## Calculated net spin moments per atom of crystals of three elements

In the table that follows, 12 crystals of three elements are listed together with their net spin moments per atom. These values were not measured but calculated, with SCAN in VASP. Before these calculations, the structures had been relaxed with a different method, r2SCAN. The mean atomic mass was derived from the formula of each crystal rather than from the calculations.

```json
[
  {"crystal": "VFeO4", "structure": "Cmcm", "mean atomic mass (u)": 28, "net moment per atom (μB)": 0.833},
  {"crystal": "Cr2CoO4", "structure": "spinel", "mean atomic mass (u)": 32, "net moment per atom (μB)": 0.857},
  {"crystal": "CrSbO4", "structure": "Cmcm", "mean atomic mass (u)": 40, "net moment per atom (μB)": 0.500},
  {"crystal": "Sr2Mn2O5", "structure": "Pbam", "mean atomic mass (u)": 41, "net moment per atom (μB)": 0.889},
  {"crystal": "InFeO3", "structure": "R3c", "mean atomic mass (u)": 44, "net moment per atom (μB)": 1.000},
  {"crystal": "SrRuO3", "structure": "cubic perovskite", "mean atomic mass (u)": 47, "net moment per atom (μB)": 0.405},
  {"crystal": "Cs2CoF6", "structure": "Fm-3m", "mean atomic mass (u)": 49, "net moment per atom (μB)": 0.556},
  {"crystal": "Sc2Os2O7", "structure": "Fd-3m", "mean atomic mass (u)": 53, "net moment per atom (μB)": 0.364},
  {"crystal": "CaCo2As2", "structure": "I4/mmm", "mean atomic mass (u)": 62, "net moment per atom (μB)": 0.311},
  {"crystal": "CsCrS2", "structure": "R-3m", "mean atomic mass (u)": 62, "net moment per atom (μB)": 0.750},
  {"crystal": "Cs2MoBr6", "structure": "Fm-3m", "mean atomic mass (u)": 93, "net moment per atom (μB)": 0.222},
  {"crystal": "LaNiPd4", "structure": "Cmmm", "mean atomic mass (u)": 104, "net moment per atom (μB)": 0.202}
]
```

The net spin moment per atom ranged from 0.202 μB for LaNiPd4 to 1.000 μB for InFeO3. In most cases, a crystal with a larger net spin moment per atom than another had a lower mean atomic mass. An exception was found in InFeO3 and VFeO4. Although the net spin moment per atom was larger for InFeO3 (1.000 μB) than for VFeO4 (0.833 μB), the mean atomic mass of InFeO3 was higher: 44 u against 28 u.